The table lists the maximum atomic spin moment and Fermi velocity of 9 crystals that contain manganese, calculated with PBEsol in VASP 6.6.1. Before these calculations, all structures had been relaxed with PBE.

| crystal | max. spin moment of an atom (μB) | mean Fermi velocity (×10⁵ m/s) |
|---|---|---|
| LiMnS2 (R-3m) | 3.7 | 3.42 |
| MnPt3 (Cu3Au type) | 3.8 | 4.05 |
| Mn2AlGa (Pmmm) | 2.4 | 4.17 |
| MnFe2 (CdI2 type) | 2.1 | 2.66 |
| MnAlCoSn (F-43m) | 3.2 | 2.85 |
| MnFeCo2 (Immm) | 2.7 | 2.76 |
| MnFe3 (P2/m) | 2.2 | 2.53 |
| MnAlNiPd (P4mm) | 3.7 | 4.87 |
| NbMnAs2 (P-3m1) | 2.8 | 3.13 |

- Crystals with a higher Fermi velocity mostly have a larger maximum atomic spin moment as well.
- Against this tendency, Mn2AlGa has a higher Fermi velocity than MnAlCoSn (4.17 ×10⁵ m/s against 2.85 ×10⁵ m/s) and yet a smaller maximum atomic spin moment (2.4 μB against 3.2 μB).
- The maximum atomic spin moment is largest for MnPt3 and smallest for MnFe2, at 3.8 μB and 2.1 μB.
- The mean maximum atomic spin moment is 2.3 μB among the 3 crystals that contain iron and 3.3 μB among the rest.